**Table of minimum optical phonon frequency and maximum zone-centre phonon frequency without LO shift for crystals that contain selenium**

Listed below are the minimum optical phonon frequency and maximum zone-centre phonon frequency without LO shift of 10 crystals that contain selenium, each computed at the PET-OMat-S level with UPET.

```
crystal,min. optical phonon at Γ (cm⁻¹),"max. phonon at Γ, no LO shift (cm⁻¹)"
MnFeSe2 (P-3m1),130.1,223.0
MgMnTeSe (Pmm2),56.8,258.1
Mg5Se3S2 (I-4m2),55.0,370.8
Zn3Te2Se (C222),51.5,193.3
MgCdSe2 (P3m1),46.8,262.1
CuBiSeO (P4/nmm),44.8,410.0
HgPSe2 (R-3m),42.5,266.2
Cd2SeS (P4/mmm),31.0,188.3
BaCdSeO (Cmcm),-82.3,521.5
Ge4TeSe2S (P4/mmm),-136.2,178.6
```

No clear relation between the maximum zone-centre phonon frequency without LO shift and the minimum optical phonon frequency was found in this table. A mean maximum zone-centre phonon frequency without LO shift of 210.0 cm⁻¹ was found for the 3 crystals that contain tellurium, against 320.3 cm⁻¹ for the others. Of the crystals in the table, BaCdSeO had the highest maximum zone-centre phonon frequency without LO shift (521.5 cm⁻¹) and Ge4TeSe2S the lowest maximum zone-centre phonon frequency without LO shift (178.6 cm⁻¹). Negative values in the table denote imaginary phonon frequencies, which indicated that the structure was not stable in this form.